Values of band gaps are given for 15 crystals of four elements. They were obtained from PBEsol0 calculations run in PySCF 2.15.1. All calculations use structures previously relaxed with PBEsol. Unlike the other columns, the mean atomic mass requires no calculation beyond the formula.

| crystal | structure | band gap (eV) | mean atomic mass (u) |
|---|---|---|---|
| HgPbTeS | R3m | 0.7 | 142 |
| Sn2PbTe2Se | P3m1 | 0.7 | 130 |
| TlGeI2Br | Cm | 1.9 | 122 |
| Cd3HgTe2Se2 | P3m1 | 1.0 | 119 |
| Zn2HgTe2Se | P3m1 | 0.5 | 111 |
| CsGeI2Br | Cm | 1.9 | 108 |
| AlGaCdTe4 | I-4 | 2.5 | 103 |
| GaIn3Sb2As2 | P3m1 | 0.0 | 101 |
| SrCdAsI | Pmm2 | 2.2 | 100 |
| RbGeI2Br | Cm | 1.9 | 98 |
| K2AlInTe4 | I-42m | 2.5 | 91 |
| Zn4TeSe2S | P-42m | 2.5 | 72 |
| Zn2CdHgS4 | P3m1 | 2.2 | 72 |
| ScIn2BN4 | P3m1 | 2.3 | 43 |
| CuCSN | P6_3mc | 3.6 | 30 |

Of the crystals listed, CuCSN has the largest band gap (3.6 eV) and GaIn3Sb2As2 the smallest (0.0 eV). The table shows a broad inverse relation between band gap and mean atomic mass: a larger band gap usually accompanies a lower mean atomic mass. The trend does not hold for TlGeI2Br relative to GaIn3Sb2As2: band gap 1.9 eV against 0.0 eV, mean atomic mass 122 u against 101 u. The crystal with the larger band gap thus has the higher mean atomic mass. Comparison of AlGaCdTe4 with Zn2CdHgS4 gives a further exception. For band gap, AlGaCdTe4 gives 2.5 eV and Zn2CdHgS4 gives 2.2 eV, so AlGaCdTe4 has the larger band gap. For mean atomic mass, AlGaCdTe4 gives 103 u and Zn2CdHgS4 gives 72 u, so the mean atomic mass of AlGaCdTe4 is higher.